## Films that contain selenium and their ionisation energy, electron affinity and band gap

The table that follows gathers 10 films that contain selenium together with their ionisation energy, electron affinity and band gap. The values are not measured but calculated, with r2SCAN as implemented in VASP. The atomic positions and cell shapes are those obtained by an earlier relaxation with PBEsol.

| crystal | crystal structure | film | ionisation energy (eV) | electron affinity (eV) | band gap (eV) |
|---|---|---|---|---|---|
| Cd2HgSe2S(100) | Imm2 | 8.5 Å | 5.89 | 4.45 | 1.44 |
| Sb2TeSeS(010) | P2_1/m | 8.1 Å | 5.16 | 3.75 | 1.41 |
| GeSb2Se4(11-20) | R-3m | 3.8 Å | 5.44 | 3.95 | 1.48 |
| TeSe2(10-11) | – | 10 Å, Se at the surface | 5.15 | 4.81 | 0.34 |
| MgSe(11-20) | wurtzite | 6.3 Å | 6.40 | 2.93 | 3.47 |
| Sn7Se5S2(110) | C2/m | 8.1 Å | 4.88 | 4.04 | 0.84 |
| RuSe2(001) | Pa-3 | 5.9 Å | 5.00 | 4.34 | 0.66 |
| MgZnSe2(11-20) | – | 10 Å, Se at the surface | 6.26 | 3.37 | 2.89 |
| Y3Al3Se2O7(11-20) | – | 8 Å, Se at the surface | 7.29 | 4.27 | 3.03 |
| Ge4Te2SeS(010) | Cm | 10.0 Å | 4.83 | 4.08 | 0.75 |

There is a tendency, though not a strict one, for the ionisation energy to increase with the band gap. I note an exception in Sn7Se5S2(110) and TeSe2(10-11). Although Sn7Se5S2(110) has a larger band gap (0.84 eV) than TeSe2(10-11) (0.34 eV), its ionisation energy of 4.88 eV is lower than the 5.15 eV found for TeSe2(10-11). No crystal in the table exceeds Y3Al3Se2O7(11-20) in ionisation energy (7.29 eV), and none falls below Ge4Te2SeS(010) (4.83 eV).